# Fermi velocity and volume per atom of crystals that contain chromium

For 9 crystals that contain chromium, the Fermi velocity and volume per atom were calculated with PBE using VASP. The values are given below. No calculation is needed for the mean atomic mass, which is fixed by the formula of each crystal.

```
crystal   structure  mean Fermi velocity (×10⁵ m/s)  volume per atom (Å³)  mean atomic mass (u)
CrB            Cmcm                            3.29                   8.3                    31
TiCrH          Amm2                            3.26                  10.1                    34
NbCrCN          R3m                            4.01                  10.1                    43
CrMoCN          R3m                            3.43                   9.7                    43
CrPdO2         R-3m                            2.99                  11.6                    48
Cr2AsP        P-6m2                            3.26                  14.9                    52
CrTlS2          R3m                            2.62                  22.0                    80
CrRh3    Cu3Au type                            4.59                  13.6                    90
CrRe2         P-3m1                            4.26                  14.1                   141
```

Mean atomic mass and volume per atom follow each other loosely: the crystals with a higher mean atomic mass are mostly those with a larger volume per atom. Exceptions exist, such as CrRh3 compared with Cr2AsP. The mean atomic mass of CrRh3 (90 u) is higher than that of Cr2AsP (52 u), but its volume per atom (13.6 Å³) is smaller than 14.9 Å³. Of all entries, CrTlS2 has the largest volume per atom, at 22.0 Å³, while CrB has the smallest volume per atom, at 8.3 Å³.